Band gap, density, mean nearest-neighbour distance and effective electron mass of crystals of space group C222

I calculated the band gap, density, mean nearest-neighbour distance and effective electron mass of 8 crystals of space group C222 with PBE in VASP 6.6.1, and the table below lists the results.

```
crystal       band gap (eV)  density (g/cm³)  mean nearest-neighbour distance (Å)  electron mass (mₑ)
Si2SnO6                3.17              3.0                                 1.66                0.63
SnC2O6                 2.13              3.6                                 1.45                0.62
Zr2HfGeS8              0.52              3.9                                 2.47                0.49
HfSiGe2O8              2.81              6.0                                 1.88                0.44
ZnBeCd3Te4Se           0.87              5.4                                 2.61                0.09
Zn6Te4SeS              0.95              5.2                                 2.55                0.09
Cd10TeSe8S             0.50              5.3                                 2.67                0.05
AlGa2As3               0.65              4.6                                 2.48                0.04
```

On the whole, the band gap is smaller where the mean nearest-neighbour distance is larger. Compare ZnBeCd3Te4Se with Zr2HfGeS8: the first has the larger mean nearest-neighbour distance (2.61 Å against 2.47 Å) and still the larger band gap (0.87 eV against 0.52 eV). In this set the band gap is smallest for Cd10TeSe8S (0.50 eV) and largest for Si2SnO6 (3.17 eV).

With PBE, volumes usually come out slightly larger than measured, which makes the densities slightly too low. Keep in mind that calculations of this kind do not establish that the crystals can be made. Some exist only on paper.